The table lists the work function and density of states near the Fermi level of 14 films that contain nitrogen, calculated with LDA in CP2K. All crystal structures were relaxed beforehand with PBE.

```
crystal        crystal structure    film  work function (eV)  DOS within 0.2 eV of the Fermi level (states/eV per atom)
ZrTiN(010)                  Cmmm   7.7 Å                 3.6                                                       1.02
TiMoN(100)                 I-4m2   4.2 Å                 4.1                                                       0.73
TiMo3CN(100)                Imm2   4.3 Å                 4.3                                                       0.72
TiMoHN(11-20)                R3m   5.9 Å                 3.8                                                       0.72
Ti4CN(100)                  C2/m  13.4 Å                 4.0                                                       0.70
Ti2PN(11-20)                R-3m   6.4 Å                 4.3                                                       0.60
ZrTi5N6(010)                C2/m   4.6 Å                 3.8                                                       0.49
Ti3CN2(100)               P2_1/m  10.5 Å                 4.0                                                       0.41
ZrN(10-10)             NiAs type   8.3 Å                 3.6                                                       0.39
ZrTi2N3(010)                Immm   6.6 Å                 3.2                                                       0.37
Zr4C3N(11-20)               R-3m   8.3 Å                 3.7                                                       0.30
InN(110)               rock salt   8.3 Å                 4.9                                                       0.28
Zr5CN4(110)               I4/mmm   6.9 Å                 3.0                                                       0.27
B3AsN2(100)                 C2/m  16.2 Å                 5.0                                                       0.13
```

With 5.0 eV, the work function of B3AsN2(100) is the largest in the set. With 3.0 eV, that of Zr5CN4(110) is the smallest. Sorting the crystals by work function does not produce any clear ordering in density of states near the Fermi level. A mean work function of 3.5 eV is found for the 6 crystals that contain zirconium, and one of 4.3 eV for the rest.